Listing of maximum shift of a host atom and outward shift of the neighbours for point defects in crystals that contain silicon

The maximum shift of a host atom and outward shift of the neighbours of 10 point defects in crystals that contain silicon follow, all computed in LAMMPS with Tersoff.

```
crystal  crystal structure                                            defect  max. shift of a host atom (Å)  mean outward shift of neighbours (Å)
Si5C3                 P3m1  Si-on-C antisite (site 2 of 3), cell of 32 atoms                            0.4                                  0.24
Si2Ge                I-4m2       Si vacancy (next to 4 Si), cell of 29 atoms                            0.2                                  0.21
Si11Ge               P-4m2                      Ge vacancy, cell of 47 atoms                            0.2                                  0.16
Si4Ge                  R3m        Si vacancy (site 3 of 8), cell of 29 atoms                            0.2                                  0.15
Si9Ge                  R3m        Si vacancy (site 3 of 9), cell of 29 atoms                            0.2                                  0.14
SiC                    R3m         C vacancy (site 2 of 5), cell of 39 atoms                            0.2                                  0.11
Si2Ge3                R-3m       Ge vacancy (next to 4 Si), cell of 29 atoms                            0.6                                 −0.12
Si3Ge4                 R3m        Si vacancy (site 5 of 6), cell of 41 atoms                            1.2                                 −0.46
Si13Ge                 R3m       Si vacancy (site 1 of 13), cell of 41 atoms                            1.2                                 −0.46
Si7Ge5                  Cm        Ge vacancy (site 5 of 5), cell of 35 atoms                            2.6                                 −0.65
```

The outward shift of the neighbours ranges from −0.65 Å for the Ge vacancy in Si7Ge5 to 0.24 Å for the Si-on-C antisite in Si5C3. A larger maximum shift of a host atom mostly comes with a smaller outward shift of the neighbours. Exceptions exist, among them the Si-on-C antisite in Si5C3 and the Si vacancy in Si4Ge. The maximum shift of a host atom of the Si-on-C antisite in Si5C3 is larger (0.4 Å versus 0.2 Å), while its outward shift of the neighbours is larger (0.24 Å versus 0.15 Å).